Calculated substitution energy and change in volume per atom for bismuth-doped crystals that contain silicon

Below are 20 bismuth-doped crystals that contain silicon with their substitution energy and change in volume per atom, all computed at the r2SCAN level using the unnamed plane-wave code.

```
crystal,crystal structure,defect,substitution energy (eV),change in volume (%)
CdCu2SiTe4,I-42m,"Bi-doped, cell of 32 atoms",1.4,0.453
Si5Ge6Sn,P3m1,"Bi-doped, cell of 48 atoms",1.0,0.680
Mg2Si2AsP3,C2,"Bi-doped, cell of 64 atoms",1.5,1.013
Zr3Ti3SiGe2,P-62m,"Bi-doped, cell of 54 atoms",1.2,1.100
Si,Ia-3,"Bi-doped, cell of 64 atoms",1.5,1.146
MoSiSn,P3_212,"Bi-doped, cell of 27 atoms",1.9,1.551
In2Si2O7,C2/m,"Bi-doped, cell of 33 atoms",1.4,1.874
Si5Ge7,C2,"Bi-doped, cell of 36 atoms",1.6,1.925
Si3SnO8,Immm,"Bi-doped, cell of 48 atoms",5.1,2.018
SiB3,Imma,"Bi-doped, cell of 64 atoms",2.9,2.233
SiGe4,I-4m2,"Bi-doped, cell of 30 atoms",1.5,3.161
ZrTiPd2Si4,Pm,"Bi-doped, cell of 32 atoms",1.8,3.320
SiC,R3m,"Bi-doped, cell of 40 atoms",6.9,3.472
TiSi2,Fddd,"Bi-doped, cell of 36 atoms",6.3,4.294
WSi2,P6_222,"Bi-doped, cell of 27 atoms",5.3,4.311
VSi2,P6_422,"Bi-doped, cell of 27 atoms",3.8,4.427
CoSi2,fluorite,"Bi-doped, cell of 24 atoms",3.4,4.823
Si3GeO8,P2/m,"Bi-doped, cell of 48 atoms",9.3,5.090
PtSi,Pnma,"Bi-doped, cell of 32 atoms",5.4,5.095
SrSiO3,cubic perovskite,"Bi-doped, cell of 40 atoms",6.3,18.698
```

Of all entries, Bi-doped Si3GeO8 has the highest substitution energy, at 9.3 eV, and Bi-doped Si5Ge6Sn the lowest, at 1.0 eV. As the substitution energy rises, the change in volume per atom mostly rises too, though not in every case. Bi-doped MoSiSn runs against this trend: its substitution energy is higher than that of Bi-doped SiGe4 (1.9 eV against 1.5 eV), yet its change in volume per atom, at 1.551 %, is smaller than the 3.161 % of Bi-doped SiGe4. Mean substitution energy: 5.5 eV for the 4 crystals that contain oxygen, 3.0 eV for the others. Energies of the defects, all neutral, refer to exchange of atoms with the pure elements.